### Crystals that contain silicon: minimum direct gap, mean nearest-neighbour distance and formation energy

The table holds 11 crystals that contain silicon with their minimum direct gap, mean nearest-neighbour distance and formation energy, all calculated with r2SCAN using VASP.

\begin{tabular}{lrrrr}
\hline
crystal & structure & minimum direct gap (eV) & mean nearest-neighbour distance (Å) & formation energy (eV/atom) \\
\hline
ZrSi3O8 & Immm & 3.77 & 1.806 & -2.93 \\
Si3GeO8 & P-4m2 & 5.54 & 1.612 & -2.68 \\
SiGe3 & P2\_1/m & 0.25 & 2.412 & 0.02 \\
MgSiO3 & R-3c & 4.72 & 1.682 & -2.80 \\
HfSiO4 & Imm2 & 5.40 & 1.694 & -3.30 \\
TiSi3O8 & P3 & 4.87 & 1.627 & -3.08 \\
SiGe2 & C2/c & 0.88 & 2.391 & 0.01 \\
SiC & Pnnm & 2.27 & 1.754 & 0.06 \\
Zn2SiGeSb4 & Pc & 0.43 & 2.607 & -0.02 \\
Si5GeSn2 & Cmm2 & 0.39 & 2.445 & 0.11 \\
SiGeO4 & Imm2 & 4.93 & 1.634 & -2.35 \\
\hline
\end{tabular}

The formation energy of Si5GeSn2, 0.11 eV/atom, is the highest formation energy here, while that of HfSiO4, −3.30 eV/atom, is the lowest formation energy. Crystals with a higher formation energy mostly have a smaller minimum direct gap, though not in every case.

I note Si3GeO8 as an exception. Against TiSi3O8, it has the higher formation energy (−2.68 eV/atom against −3.08 eV/atom), while its minimum direct gap is larger (5.54 eV against 4.87 eV). I split the table: the 6 crystals that contain oxygen average −2.86 eV/atom in formation energy, the remaining ones 0.04 eV/atom.